## Table: maximum atomic spin moments for crystals of space group P4/mmm

Using VASP with r2SCAN, the maximum atomic spin moments were calculated for 17 crystals of space group P4/mmm. The table below shows what came out. The crystal structures were relaxed beforehand, with PBE. The mean atomic mass is listed for reference. It was not computed. It is fixed by the formula.

| crystal | mean atomic mass (u) | max. spin moment of an atom (μB) |
|---|---|---|
| KScFe2O4 | 32.47 | 3.304 |
| BaTi3O6 | 37.69 | 1.646 |
| Al2CoNi | 42.90 | 0.774 |
| Ba2VNiO6 | 48.03 | 1.354 |
| Ba2VMoO6 | 51.75 | 1.523 |
| SmTiSO2 | 52.46 | 5.337 |
| MnFeNi2 | 57.04 | 3.677 |
| Fe3Co2Ni | 57.35 | 3.074 |
| MnGa | 62.33 | 2.981 |
| La2TiBiO6 | 63.07 | 0.313 |
| Ti2Nb2Co5Ni | 63.49 | 1.521 |
| Al2CoPt | 76.99 | 1.027 |
| Fe9PdPt2 | 83.27 | 3.073 |
| Mn2GaAu | 94.14 | 3.936 |
| CeIn5Rh | 116.73 | 0.928 |
| FeCuPt2 | 127.39 | 3.457 |
| FePt3 | 160.27 | 3.579 |

Look at the mean atomic mass and maximum atomic spin moment columns side by side. No clear trend appears in this set.